The elastic constant C44 and bulk modulus of crystals that contain sulfur from calculation

Using UPET 0.3.1 and PET-MAD-S 1.6, we determined the elastic constant C44 and bulk modulus of 6 crystals that contain sulfur. The table summarizes these results.

| crystal | structure | C44 (GPa) | bulk modulus (GPa) |
|---|---|---|---|
| Hg4TeS3 | P3m1 | 10.9 | 48.7 |
| GeSnSeS | P4/mmm | 16.7 | 54.2 |
| Zn2HgTe2S | P3m1 | 19.1 | 48.6 |
| ZnS | wurtzite | 27.9 | 75.5 |
| Cu2ZnSnS4 | I-42m | 41.5 | 72.7 |
| ZnS | zinc blende | 47.4 | 75.1 |

The extremes of the bulk modulus were 75.5 GPa for ZnS (wurtzite) and 48.6 GPa for Zn2HgTe2S. A higher elastic constant C44 was, as a rule, accompanied by a higher bulk modulus. The tendency did not hold for Zn2HgTe2S compared with Hg4TeS3: with a higher elastic constant C44 (19.1 GPa against 10.9 GPa), Zn2HgTe2S had a lower bulk modulus, 48.6 GPa against 48.7 GPa.